# Table of computed maximum atomic spin moment and density of states near the Fermi level for point defects in crystals that contain manganese

The following table presents the maximum atomic spin moment and density of states near the Fermi level of 15 point defects in crystals that contain manganese, as calculated with LDA using VASP.

```
crystal	crystal structure	defect	max. spin moment of an atom (μB)	DOS within 0.4 eV of the Fermi level (states/eV per atom)
MnFe5Se6	P-3m1	Sb-doped, cell of 36 atoms	2.81	1.09
TiMnCo2	Heusler	Ti vacancy, cell of 31 atoms	2.69	0.73
Mn2AlAg	P4/mmm	6.25% Cu	2.58	0.85
MnTe	NiAs type	As-doped, cell of 32 atoms	2.47	1.24
MnS	rock salt	S vacancy, cell of 31 atoms	3.31	0.84
HfMnCoNi	F-43m	25% Fe	2.91	0.91
MnFe	CsCl type	12.5% Zn	1.56	1.57
VMnO4	Cmmm	Sn-doped, cell of 24 atoms	2.21	0.43
MnCoNi3Pt3	P-4m2	C interstitial, cell of 33 atoms	2.81	1.30
MnFeCoSi	F-43m	Mn-on-Co antisite, cell of 32 atoms	2.21	1.09
BaMnGe	P4/nmm	25% Ca	2.02	0.84
MnNiP	P-62m	Sb-doped, cell of 27 atoms	2.13	0.80
MnGaPt	P6_3/mmc	8.33% Ti	3.05	0.60
MnFeNiPt	P4mm	Ag-doped, cell of 32 atoms	2.88	1.06
MnRu2Sb	Heusler	Co-doped, cell of 32 atoms	3.28	0.68
```

The density of states near the Fermi level does not follow the maximum atomic spin moment in any recognizable way across the crystals listed. The largest maximum atomic spin moment in the table belongs to the S vacancy in MnS, with 3.31 μB. The smallest maximum atomic spin moment is that of MnFe with 12.5% Zn, with 1.56 μB.